**Point defects in crystals that contain silicon and their defect formation energy, maximum shift of a host atom and outward shift of the neighbours**

We worked through 10 point defects in crystals that contain silicon in VASP 6.6.1, computing the defect formation energy, maximum shift of a host atom and outward shift of the neighbours of each with r2SCAN, and the results went into the table below.

```json
[
  {"crystal": "Si5Sn", "crystal structure": "P2_1/m", "defect": "Si vacancy (site 3 of 5), cell of 23 atoms", "defect formation energy (eV)": 2.73, "max. shift of a host atom (Å)": 1.925, "mean outward shift of neighbours (Å)": -0.53},
  {"crystal": "Co4Si3Ge", "crystal structure": "R3", "defect": "Ge-on-Si antisite, cell of 32 atoms", "defect formation energy (eV)": 0.97, "max. shift of a host atom (Å)": 0.040, "mean outward shift of neighbours (Å)": 0.03},
  {"crystal": "SrSi2", "crystal structure": "P4_132", "defect": "Si vacancy, cell of 23 atoms", "defect formation energy (eV)": 0.47, "max. shift of a host atom (Å)": 0.444, "mean outward shift of neighbours (Å)": -0.01},
  {"crystal": "Si2Sn3", "crystal structure": "Cm", "defect": "Sn vacancy (site 3 of 6), cell of 29 atoms", "defect formation energy (eV)": 2.24, "max. shift of a host atom (Å)": 2.223, "mean outward shift of neighbours (Å)": -0.64},
  {"crystal": "CoSi", "crystal structure": "P2_13", "defect": "Co vacancy, cell of 31 atoms", "defect formation energy (eV)": 0.33, "max. shift of a host atom (Å)": 0.095, "mean outward shift of neighbours (Å)": -0.03},
  {"crystal": "SiGe2C", "crystal structure": "P-4m2", "defect": "C-on-Si antisite, cell of 32 atoms", "defect formation energy (eV)": 0.47, "max. shift of a host atom (Å)": 0.264, "mean outward shift of neighbours (Å)": -0.26},
  {"crystal": "Si2GeC", "crystal structure": "R3m", "defect": "C vacancy (site 1 of 2), cell of 31 atoms", "defect formation energy (eV)": 1.13, "max. shift of a host atom (Å)": 0.929, "mean outward shift of neighbours (Å)": -0.22},
  {"crystal": "Si5Ge", "crystal structure": "Cmc2_1", "defect": "Si vacancy (site 2 of 5), cell of 35 atoms", "defect formation energy (eV)": 3.87, "max. shift of a host atom (Å)": 0.345, "mean outward shift of neighbours (Å)": -0.09},
  {"crystal": "ZrSiC2", "crystal structure": "P3m1", "defect": "C vacancy (next to 1 Si and 3 Zr), cell of 31 atoms", "defect formation energy (eV)": 1.47, "max. shift of a host atom (Å)": 0.148, "mean outward shift of neighbours (Å)": -0.09},
  {"crystal": "Li2Ga2SiGe", "crystal structure": "P-4m2", "defect": "Ga-on-Si antisite, cell of 24 atoms", "defect formation energy (eV)": -0.25, "max. shift of a host atom (Å)": 0.045, "mean outward shift of neighbours (Å)": 0.00}
]
```

On the whole, outward shift of the neighbours and maximum shift of a host atom pulled in opposite directions here. Where the outward shift of the neighbours was larger, the maximum shift of a host atom was mostly smaller. Take the Si vacancy in SrSi2 and the C vacancy in ZrSiC2. The Si vacancy in SrSi2 had a larger outward shift of the neighbours (-0.01 Å vs. -0.09 Å) but a larger maximum shift of a host atom (0.444 Å vs. 0.148 Å), which went against the trend. We treated the defects as neutral. Their energies assumed that atoms were exchanged with the pure elements.